A table of change in volume per atom and substitution energy for chlorine-doped crystals

Here we have 12 chlorine-doped crystals, and for each one the change in volume per atom and substitution energy were calculated with MACE-MPA-0, using MACE 0.3.16.

```
crystal     crystal structure                      defect  change in volume (%)  substitution energy (eV)
Ta2NbN3                  Amm2  Cl-doped, cell of 30 atoms                  2.84                       4.2
TiN                 rock salt  Cl-doped, cell of 32 atoms                  3.63                       4.0
AlGaO3                     R3  Cl-doped, cell of 40 atoms                  3.57                       3.4
Nb2SnC               P6_3/mmc  Cl-doped, cell of 32 atoms                  1.93                       2.9
Hf2S                 P6_3/mmc  Cl-doped, cell of 24 atoms                  0.26                       1.3
MnS                      R-3m  Cl-doped, cell of 28 atoms                  2.24                       0.3
PdS                    P4_2/m  Cl-doped, cell of 32 atoms                  0.38                       0.3
ZnS                    P6_3mc  Cl-doped, cell of 48 atoms                  0.24                       0.1
Cu2ZnSnSe4                I-4  Cl-doped, cell of 40 atoms                  0.61                      -0.1
ZnTe              zinc blende  Cl-doped, cell of 32 atoms                 -0.92                      -0.3
Pb3SeS2                I4/mmm  Cl-doped, cell of 30 atoms                  0.27                      -0.6
Ga2S3                      Cc  Cl-doped, cell of 30 atoms                 -0.30                      -0.7
```

There is a tendency here: where the change in volume per atom is larger, the substitution energy is usually higher too. An exception is Cl-doped Cu2ZnSnSe4: its change in volume per atom is larger than that of Cl-doped Hf2S (0.61 % against 0.26 %), yet its substitution energy is lower (-0.1 eV against 1.3 eV).